In the table below are the band gap, mean nearest-neighbour distance and density of 10 crystals that contain tin. These values were not taken from elsewhere but calculated by us with revPBE in VASP.

\begin{tabular}{lrrr}
\hline
crystal & band gap (eV) & mean nearest-neighbour distance (Å) & density (g/cm³) \\
\hline
VSnPbC (Pmm2) & 0.00 & 2.266 & 6.71 \\
SnC (P6\_3mc) & 0.63 & 2.212 & 6.51 \\
SiGeSn2O8 (P-1) & 1.12 & 1.886 & 5.96 \\
Ti3Sn (Cu3Au type) & 0.00 & 2.964 & 5.91 \\
Ge2Sn3C (P3m1) & 0.00 & 2.406 & 5.77 \\
SnSiO4 (P2\_1/c) & 1.75 & 1.837 & 5.67 \\
Si2Ge3Sn (C222\_1) & 0.26 & 2.489 & 4.37 \\
Si3SnC4 (Amm2) & 0.86 & 1.932 & 4.33 \\
SiSn (R-3m) & 0.00 & 2.594 & 4.29 \\
Zn5SnS6 (P3m1) & 0.59 & 2.408 & 3.91 \\
\hline
\end{tabular}

In most cases, the crystals whose mean nearest-neighbour distance is larger are those whose band gap is smaller. The comparison between Si2Ge3Sn and VSnPbC runs the other way. Although the mean nearest-neighbour distance of Si2Ge3Sn is larger, at 2.489 Å against 2.266 Å, its band gap is larger, at 0.26 eV against 0.00 eV. On average, the band gap is 0.80 eV among the 5 crystals that contain silicon, compared with 0.24 eV among the rest of the table.